### Density and volume per atom for a set of crystals with the cubic perovskite structure that contain hydrogen

This table holds calculated density and volume per atom for 9 crystals with the cubic perovskite structure that contain hydrogen. The method is PBEsol, the program GPAW.

| crystal | density (g/cm³) | volume per atom (Å³) |
|---|---|---|
| LiSrH3 | 3.03 | 10.7 |
| KSnH3 | 3.39 | 15.7 |
| CaNiH3 | 4.00 | 8.4 |
| ZnCuH3 | 5.30 | 8.3 |
| BaInH3 | 5.55 | 15.3 |
| BaCuH3 | 5.84 | 11.6 |
| RbHgH3 | 6.84 | 14.0 |
| CuPbH3 | 8.93 | 10.2 |
| AgHgH3 | 9.03 | 11.5 |

In this table, density and volume per atom show no clear relation. Dividing the mean atomic mass (in u) by the volume per atom (in Å³) and multiplying by 1.6605 gives the density in g/cm³. The highest density in the table belongs to AgHgH3, 9.03 g/cm³, the lowest to LiSrH3, 3.03 g/cm³.